This table gives the Fermi velocity and density of states near the Fermi level for 10 crystals of two elements. The values come from calculations with BLYP, done in VASP 6.6.1. The geometry of each crystal was relaxed beforehand, using PBE. The column with the mean atomic mass is not a computed result. It is derived from the formula.

```
crystal	structure	mean atomic mass (u)	mean Fermi velocity (×10⁵ m/s)	DOS within 0.2 eV of the Fermi level (states/eV per atom)
AlFe	CsCl type	41.41	3.10	1.121
TiCu	P4/nmm	55.71	3.82	0.633
FeNi3	Cu3Au type	57.98	2.98	0.809
FeNi3	I4/mmm	57.98	2.36	1.013
SiSn	P-3m1	73.40	4.15	0.286
TiSn	P-3m1	83.29	2.35	1.025
CrTe	rock salt	89.80	6.79	0.449
GeSn	R-3m	95.67	5.04	0.194
CuPt	R-3m	129.31	7.67	0.410
GaBi	P4/nmm	139.35	6.21	0.338
```

The Fermi velocity ranges from 2.35 ×10⁵ m/s for TiSn to 7.67 ×10⁵ m/s for CuPt. The density of states near the Fermi level and the Fermi velocity tend to move in opposite directions. Where the density of states near the Fermi level is higher, the Fermi velocity is mostly lower. Compare CrTe with SiSn. The density of states near the Fermi level is higher for CrTe (0.449 states/eV per atom) than for SiSn (0.286 states/eV per atom). Still, the Fermi velocity of CrTe is higher, at 6.79 ×10⁵ m/s against 4.15 ×10⁵ m/s. Among the crystals, 3 contain iron. Their mean Fermi velocity is 2.81 ×10⁵ m/s, against 5.15 ×10⁵ m/s for the rest.